## Point defects in crystals that contain iodine: distance to the site's neighbours and maximum gap near the Fermi level

For 8 point defects in crystals that contain iodine, the distance to the site's neighbours and maximum gap near the Fermi level were computed at the PBE level with VASP 6.6.1. The results are collected in the table.

```
crystal    crystal structure                      defect  mean distance to neighbours (Å)  max. gap near the Fermi level (eV)
TlI                rock salt  Te-doped, cell of 32 atoms                           3.3724                               1.879
Cu5AgI6                   Pm                    8.33% Te                           2.5566                               1.042
Zr2Fe2AsI                R3m   S-doped, cell of 24 atoms                           2.7590                               0.345
Li4IN                   R-3m                      25% Ni                           1.8081                               0.811
KI                 rock salt  Cl-doped, cell of 32 atoms                           3.3893                               3.843
In2IBr                  Amm2  Cl-doped, cell of 24 atoms                           2.8266                               1.244
CsMnI3              P6_3/mmc  Sr-doped, cell of 30 atoms                           4.0832                               1.773
Ca2PI                   R-3m                    14.3% Se                           3.1530                               1.548
```

Where the maximum gap near the Fermi level is larger, the distance to the site's neighbours is, as a rule, larger too. An exception is formed by Te-doped TlI and Sr-doped CsMnI3: the maximum gap near the Fermi level of Te-doped TlI (1.879 eV) is larger than that of Sr-doped CsMnI3 (1.773 eV), yet its distance to the site's neighbours (3.3724 Å) is smaller than that of Sr-doped CsMnI3 (4.0832 Å). Of all entries, the maximum gap near the Fermi level is largest for Cl-doped KI (3.843 eV) and smallest for S-doped Zr2Fe2AsI (0.345 eV).